The table below lists the minimum direct gap and mean nearest-neighbour distance of 12 crystals of space group R3m, all calculated with r2SCAN+D4 in VASP 6.6.1.

| crystal | minimum direct gap (eV) | mean nearest-neighbour distance (Å) |
|---|---|---|
| Be4CdSe2S3 | 2.541 | 2.18 |
| BiSbSe3 | 0.425 | 2.86 |
| NaHO | 4.425 | 1.37 |
| BiSbS3 | 0.817 | 2.73 |
| InBiSe3 | 1.135 | 2.79 |
| BiSbTe3 | 0.513 | 3.06 |
| InTe | 0.760 | 2.82 |
| InSbSe3 | 0.794 | 2.76 |
| GaTe | 1.112 | 2.55 |
| Zn2Cd2Te3Se | 1.027 | 2.62 |
| Al2AsP | 2.607 | 2.38 |
| GaS | 2.293 | 2.33 |

Looking down the mean nearest-neighbour distance column, the largest value belongs to BiSbTe3 (3.06 Å) and the smallest to NaHO (1.37 Å). If you sort the crystals by mean nearest-neighbour distance, the minimum direct gap generally falls as you go, if not at every single step.

InBiSe3 goes against this: its mean nearest-neighbour distance is larger than that of BiSbS3 (2.79 Å against 2.73 Å), yet its minimum direct gap is larger (1.135 eV against 0.817 eV). The series BiSbS3 2.73 Å, BiSbSe3 2.86 Å, BiSbTe3 3.06 Å changes only one element, each time to the next one down the group, and the mean nearest-neighbour distance goes up every time.